## Lattice parameter a, formation energy and effective electron mass of crystals of space group P4/mmm that contain fluorine

This table gives lattice parameter a, formation energy and effective electron mass for 10 crystals of space group P4/mmm that contain fluorine, all values calculated with r2SCAN+D3(BJ) in VASP.

```
crystal,a (Å),formation energy (eV/atom),electron mass (mₑ)
Li2MgHgF6,4.21,-2.50,0.5
Rb2CdCl2F2,4.56,-2.36,0.5
K2CdI2F2,4.64,-2.13,0.4
Li2MgCdF6,4.15,-2.81,0.6
Na2CdCl2F2,4.31,-2.13,0.5
Li2MgZnF6,3.90,-2.98,0.6
K2CdBr2F2,4.52,-2.28,0.4
K2CdCl2F2,4.45,-2.35,0.5
Cs2CdCl2F2,4.73,-2.36,0.5
Na4SrTe2F2,4.56,-1.82,0.4
```

The formation energy ranges from -2.98 eV/atom for Li2MgZnF6 to -1.82 eV/atom for Na4SrTe2F2. In most cases the formation energy is lower where the effective electron mass is larger.

Na2CdCl2F2 departs from this: its effective electron mass is larger than that of K2CdBr2F2 (0.5 mₑ against 0.4 mₑ), yet its formation energy is higher (-2.13 eV/atom against -2.28 eV/atom). The formation energy averages -2.76 eV/atom among the 3 crystals that contain magnesium and -2.20 eV/atom among the rest.